Density, formation energy and mean nearest-neighbour distance in a set of crystals of space group P6/mmm

This table covers density, formation energy and mean nearest-neighbour distance for 11 crystals of space group P6/mmm. The numbers come from calculations. They were run in GPAW with r2SCAN. One column is not computed: the mean atomic mass. It is taken from the formula.

```
crystal,density (g/cm³),formation energy (eV/atom),mean atomic mass (u),mean nearest-neighbour distance (Å)
VB2,5.1,-0.751,24.19,1.916
NbB2,6.9,-0.757,38.18,2.008
Al2Mo,5.5,-0.177,49.97,2.589
HfCo3B2,10.3,-0.498,62.82,2.174
CaZn10Cd,6.7,-0.059,67.19,2.662
TaB2,12.3,-0.669,67.52,2.002
YV6Sn6,7.6,-0.273,85.14,2.801
HfGa2,10.2,-0.363,105.98,2.564
LaAg2,7.9,-0.303,118.22,2.961
NaAu5,13.4,-0.207,167.97,2.878
RbAu5,13.3,-0.219,178.39,2.910
```

A larger mean nearest-neighbour distance mostly goes with a higher mean atomic mass. The link is not strict. Not every pair fits. Al2Mo has the larger mean nearest-neighbour distance, 2.589 Å compared with 2.002 Å for TaB2. Its mean atomic mass, 49.97 u, is lower than the 67.52 u of TaB2. The top value of the mean nearest-neighbour distance belongs to LaAg2: 2.961 Å. The bottom value belongs to VB2: 1.916 Å.